### Crystals that contain bismuth: calculated band gap, effective hole mass and effective electron mass

Using FLEUR MaX-R8.1 with PBEsol, we obtained the band gap, effective hole mass and effective electron mass of 14 crystals that contain bismuth, listed below. The crystal structures were relaxed beforehand with PBE. PBEsol usually gives band gaps below the measured ones.

```
crystal    structure  band gap (eV)  hole mass (mₑ)  electron mass (mₑ)
NaBiO2          C2/m           1.53           4.662               0.509
NaBiO2          R-3m           0.90           2.533               0.334
RbBiO2          R-3m           0.77           1.881               0.331
Li6AgBiO6       R-3m           0.56           1.672               0.317
CsLi6BiO6       R-3m           1.44           1.663               0.424
NaLi6BiO6       R-3m           1.36           1.655               0.456
RbLi6BiO6       R-3m           1.45           1.635               0.463
LiBiO2          R-3m           1.09           1.179               0.365
AgBiO2          C2/c           1.08           0.592               0.466
Bi2SeO2       I4/mmm           0.32           0.481               0.153
NaBiTeSe        P3m1           1.15           0.312               0.529
LiBeBi        P4/nmm           0.34           0.157               0.324
BaLiBi         P-62m           0.49           0.145               0.097
SrMg2Bi2       P-3m1           0.36           0.074               0.028
```

The effective electron mass ranges from 0.028 mₑ for SrMg2Bi2 to 0.529 mₑ for NaBiTeSe. The band gap and the effective electron mass broadly rise together: where the band gap is larger, the effective electron mass is mostly larger.

The trend does not hold for CsLi6BiO6 and AgBiO2. Although CsLi6BiO6 has the larger band gap (1.44 eV versus 1.08 eV), its effective electron mass of 0.424 mₑ is smaller than the 0.466 mₑ of AgBiO2. On average, the effective electron mass is 0.457 mₑ for the 4 crystals that contain sodium and 0.297 mₑ for the others.